Lattice parameter a and Fermi velocity of crystals with the Heusler structure

Listed: 15 crystals with the Heusler structure, with their lattice parameter a and Fermi velocity from optB88-vdW calculations in VASP 6.6.1.

| crystal | a (Å) | mean Fermi velocity (×10⁵ m/s) |
|---|---|---|
| LiAg2Sn | 6.674 | 11.5 |
| TaNbW2 | 6.475 | 6.9 |
| TiTaW2 | 6.417 | 5.2 |
| TiNbMo2 | 6.391 | 5.0 |
| TiNbSi2 | 6.294 | 3.2 |
| TiNbRu2 | 6.260 | 3.2 |
| NiCu2Pb | 6.236 | 6.4 |
| LiAl2Pd | 6.103 | 10.7 |
| TiAlRu2 | 6.082 | 3.4 |
| LiAl2Ir | 6.041 | 7.8 |
| LiAl2Rh | 6.033 | 8.2 |
| TaAlNi2 | 5.977 | 3.5 |
| LiAl2Ni | 5.883 | 9.4 |
| VAlNi2 | 5.789 | 2.3 |
| AlNiCu2 | 5.784 | 8.0 |

There is no clear relation between the Fermi velocity and the lattice parameter a of these crystals.